Calculated values (PET-OMat-S, UPET) of the elastic constant C11, isotopically pure lattice thermal conductivity at 300 K, transverse speed of sound and elastic constant C12 are tabulated for 7 crystals that contain antimony.

| crystal | structure | C11 (GPa) | lattice thermal conductivity at 300 K, single isotopes (W/(m K)) | transverse speed of sound (km/s) | C12 (GPa) |
|---|---|---|---|---|---|
| BaCaLi2Sb2 | P-3m1 | 72.0 | 2.1 | 2.459 | 14.4 |
| AlIn5Sb3As3 | P3m1 | 70.9 | 5.2 | 1.987 | 28.7 |
| AlGa2In2Sb5 | I-4m2 | 74.8 | 9.7 | 2.090 | 17.6 |
| LuNiSb | half-Heusler | 203.3 | 10.9 | 2.654 | 49.4 |
| Ga7InSb8 | F-43m | 64.4 | 14.3 | 2.235 | 27.5 |
| Ga6SbP5 | P3m1 | 121.3 | 16.9 | 3.069 | 42.9 |
| B7Sb2As2P3 | R3m | 276.8 | 143.2 | 4.830 | 55.7 |

Crystals with a higher transverse speed of sound mostly have a higher elastic constant C11 as well. An exception is BaCaLi2Sb2: its transverse speed of sound is higher than that of AlGa2In2Sb5 (2.459 km/s against 2.090 km/s), yet its elastic constant C11 is lower (72.0 GPa against 74.8 GPa). The 3 crystals that contain indium have a mean transverse speed of sound of 2.104 km/s, the others one of 3.253 km/s.